Calculated mean nearest-neighbour distance and density of crystals of three elements

Using Stillinger-Weber in LAMMPS 22 Jul 2025, mean nearest-neighbour distance and density were calculated for 7 crystals of three elements, and the table gives the results.

```
crystal           mean nearest-neighbour distance (Å)  density (g/cm³)
Cd4Te3Se (P-43m)                                 2.71            5.852
Zn3Cd5Te8 (Cm)                                   2.70            5.812
Cd6Se5S (P31m)                                   2.58            5.605
CdHg3S4 (Cm)                                     2.53            6.979
ZnCd4S5 (Imm2)                                   2.46            4.723
ZnCd5S6 (Cm)                                     2.45            4.737
ZnCd2S3 (C2)                                     2.42            4.633
```

Of the crystals in the table, CdHg3S4 has the highest density, 6.979 g/cm³, and ZnCd2S3 the lowest density, 4.633 g/cm³. Crystals with a higher density mostly have a larger mean nearest-neighbour distance as well, though not without exceptions. Against the trend, the mean nearest-neighbour distance of CdHg3S4 (2.53 Å) is smaller than that of Zn3Cd5Te8 (2.70 Å), even though the density of CdHg3S4 is higher, 6.979 g/cm³ against 5.812 g/cm³. For the 4 crystals that contain zinc, the mean density comes to 4.976 g/cm³. The other crystals give a mean of 6.145 g/cm³.